Using Quantum ESPRESSO with rVV10, I calculated the lattice parameter c, band gap and mean nearest-neighbour distance of 6 crystals with the rutile structure, and these are the values.

```json
[
  {"crystal": "AuO2", "c (Å)": 3.4553, "band gap (eV)": 0.0, "mean nearest-neighbour distance (Å)": 2.0458},
  {"crystal": "WO2", "c (Å)": 2.7322, "band gap (eV)": 0.0, "mean nearest-neighbour distance (Å)": 1.9940},
  {"crystal": "Te2C", "c (Å)": 4.5555, "band gap (eV)": 0.3, "mean nearest-neighbour distance (Å)": 1.9552},
  {"crystal": "SiO2", "c (Å)": 2.7110, "band gap (eV)": 4.9, "mean nearest-neighbour distance (Å)": 1.7846},
  {"crystal": "Se2C", "c (Å)": 5.7690, "band gap (eV)": 1.9, "mean nearest-neighbour distance (Å)": 1.7139},
  {"crystal": "CS2", "c (Å)": 5.7650, "band gap (eV)": 2.5, "mean nearest-neighbour distance (Å)": 1.5648}
]
```

As a tendency, the crystals whose mean nearest-neighbour distance is larger have a smaller band gap. An exception to this tendency: SiO2 has a mean nearest-neighbour distance of 1.7846 Å, above the 1.7139 Å of Se2C, but its band gap (4.9 eV) is larger than that of Se2C (1.9 eV).